For each of 19 crystals that contain cadmium, the file records the band gap, mean nearest-neighbour distance and formation energy as calculated with r2SCAN using VASP.

| crystal | structure | band gap (eV) | mean nearest-neighbour distance (Å) | formation energy (eV/atom) |
|---|---|---|---|---|
| Cs5Cd2As3 | I4/mmm | 0.000 | 3.38 | -0.286 |
| CdPb4Te4S | R3m | 0.805 | 3.12 | -0.508 |
| ZrCd3 | Cu3Au type | 0.000 | 3.10 | -0.133 |
| Li3MgCd4 | P-4m2 | 0.000 | 2.88 | -0.251 |
| CdPt | P4/mmm | 0.000 | 2.86 | -0.382 |
| Cd4Te2SeS | C2/m | 0.000 | 2.85 | -0.497 |
| CdGeSe2 | P4/mmm | 0.000 | 2.83 | -0.390 |
| BaCd2P2 | P-3m1 | 1.118 | 2.79 | -0.744 |
| CdS | NiAs type | 1.225 | 2.74 | -0.666 |
| Cd3Te2Se | Cm | 0.836 | 2.74 | -0.611 |
| Cd10Te3Se5S2 | Pm | 0.728 | 2.65 | -0.680 |
| Cd6Se5S | R3 | 1.152 | 2.61 | -0.758 |
| Cd2SeS | I2_12_12_1 | 1.238 | 2.58 | -0.770 |
| Zn2Cd3HgSe6 | Cm | 0.791 | 2.54 | -0.676 |
| Be4CdAu3 | R3 | 0.000 | 2.45 | -0.019 |
| AlGaCdTe2S2 | C2 | 1.669 | 2.42 | -0.735 |
| CdSe3C | R-3c | 0.542 | 2.05 | 0.150 |
| CdPt3O6 | Cmmm | 0.369 | 2.04 | -0.854 |
| Mg2ZnCd2HgO6 | Cm | 0.554 | 2.02 | -1.653 |

As a rule, though not without exception, a larger band gap is accompanied by a lower formation energy in this set. CdS and CdPt3O6 go against this tendency. The band gap of CdS is larger (1.225 eV compared with 0.369 eV), but its formation energy, at -0.666 eV/atom, is higher than the -0.854 eV/atom of CdPt3O6. At 0.150 eV/atom, the formation energy of CdSe3C is the highest in the table, whereas that of Mg2ZnCd2HgO6, at -1.653 eV/atom, is the lowest.

Calculations of this kind cannot tell whether every crystal listed here can be made. Some are known only as theoretical structures.